I ran Stillinger-Weber calculations in LAMMPS 22 Jul 2025 on 7 crystals of space group Pm, and the table below collects their minimum optical phonon frequency and bulk modulus. Mean atomic masses come from the chemical formulas and are not part of the computed results.

```
crystal       min. optical phonon at Γ (cm⁻¹)  mean atomic mass (u)  bulk modulus (GPa)
ZnCd2HgTe4                               47.6                 125.1                  45
ZnCd3Te4                                 53.2                 114.1                  45
Zn7HgTe7Se                               36.9                 101.9                  57
Zn3HgTe2Se2                              51.8                 101.2                  65
ZnCd2HgSe4                               62.0                 100.8                  57
Zn2Hg2TeSeS2                             60.5                 100.3                  69
ZnCd2HgS4                                77.4                  77.4                  66
```

Down the group, the bulk modulus drops step by step: ZnCd2HgS4 66 GPa, ZnCd2HgSe4 57 GPa, ZnCd2HgTe4 45 GPa. I see a tendency for a higher bulk modulus to go with a lower mean atomic mass. It is not without exceptions. I note an exception in Zn3HgTe2Se2 and ZnCd2HgSe4. The bulk modulus is 65 GPa for Zn3HgTe2Se2 and 57 GPa for ZnCd2HgSe4, and the mean atomic mass is 101.2 u and 100.8 u, so the mean atomic mass of Zn3HgTe2Se2 is higher.